# Table of formation energy and density of states near the Fermi level for crystals of space group P-6m2 that contain copper

Here we list formation energy and density of states near the Fermi level for 19 crystals of space group P-6m2 that contain copper. The calculations used r2SCAN and were run in GPAW 26.7.0.

\begin{tabular}{lrr}
\hline
crystal & formation energy (eV/atom) & DOS within 0.2 eV of the Fermi level (states/eV per atom) \\
\hline
Ba2CuAuAs2 & -0.97 & 0.1 \\
Cu3Ag3Sn2 & 0.11 & 0.3 \\
InCu3AuBi & 0.22 & 0.3 \\
InCu4Bi & 0.26 & 0.3 \\
Al6CuIr & -0.32 & 0.3 \\
InCu3AgBi & 0.29 & 0.3 \\
InCu3PdBi & 0.08 & 0.3 \\
Al6CuRh & -0.30 & 0.3 \\
Cu7Au & 0.01 & 0.3 \\
Li6GaCu & -0.06 & 0.4 \\
Li6AlCu & 0.01 & 0.4 \\
Li6ZnCu & 0.00 & 0.4 \\
Cu2SnBi & 0.08 & 0.4 \\
Al6CuPt & -0.23 & 0.4 \\
Cu7Ir & 0.27 & 0.4 \\
Cu2AuSn & 0.10 & 0.4 \\
NiCu2Sn & 0.35 & 0.6 \\
Cu3BiAs2P & 0.55 & 0.7 \\
ScCu2IN2 & -0.22 & 0.8 \\
\hline
\end{tabular}

The highest formation energy belongs to Cu3BiAs2P (0.55 eV/atom). The lowest formation energy belongs to Ba2CuAuAs2 (-0.97 eV/atom). Knowing the formation energy of a crystal here does not help predict its density of states near the Fermi level.